The table below lists the degree of spin polarisation near the Fermi level, net spin moment per atom, density and lattice parameter a of 7 crystals of space group Pm-3n. All values were calculated with PBEsol in Quantum ESPRESSO.

| crystal | degree of spin polarisation (%) | net moment per atom (μB) | density (g/cm³) | a (Å) |
|---|---|---|---|---|
| VPb3 | 26.9 | 0.82 | 10.770 | 5.9191 |
| CoMo3 | 23.1 | 0.33 | 10.244 | 4.8263 |
| Fe3As | 34.6 | 1.74 | 8.573 | 4.5457 |
| Co3As | 80.3 | 1.06 | 9.246 | 4.4882 |
| Mn3As | 49.1 | 0.86 | 8.815 | 4.4868 |
| Mn3Ge | 41.5 | 0.57 | 8.828 | 4.4702 |
| Fe3Si | 7.0 | 1.58 | 7.374 | 4.4497 |

The density ranges from 7.374 g/cm³ for Fe3Si to 10.770 g/cm³ for VPb3. A higher density mostly goes with a larger lattice parameter a in this table, but not in every case. An exception to this tendency is formed by Mn3Ge and Fe3As. The density of Mn3Ge is higher (8.828 g/cm³ against 8.573 g/cm³), yet its lattice parameter a (4.4702 Å) is smaller than that of Fe3As (4.5457 Å).